# Crystals of space group C222 that contain germanium: lattice parameter a and lattice parameter b

We calculated lattice parameter a and lattice parameter b for 6 crystals of space group C222 that contain germanium. The method was r2SCAN+D3(BJ)-ATM. The program was the unnamed code. The results are listed below. The mean atomic mass follows directly from the formula of each crystal.

```
crystal	a (Å)	b (Å)	mean atomic mass (u)
Ge2Se6C	6.3269	12.0900	70.12
Ge2CO6	5.0166	8.4708	28.14
ZrTiSi3Ge	4.9761	8.7980	49.33
ZrTi2NbSi6Ge2	4.9071	8.6868	49.47
TiNbSi3Ge	4.8227	8.6454	49.61
W2MoGe6	4.7863	8.3044	99.93
```

The lattice parameter a ranges from 4.7863 Å for W2MoGe6 to 6.3269 Å for Ge2Se6C. The lattice parameters a mostly follow the lattice parameters b. A crystal with a larger lattice parameter b usually has a larger lattice parameter a. Compare ZrTi2NbSi6Ge2 with Ge2CO6. The lattice parameter b of ZrTi2NbSi6Ge2, 8.6868 Å, is larger than the 8.4708 Å of Ge2CO6. The lattice parameter a of ZrTi2NbSi6Ge2, 4.9071 Å, is smaller than the 5.0166 Å of Ge2CO6. This goes against the tendency.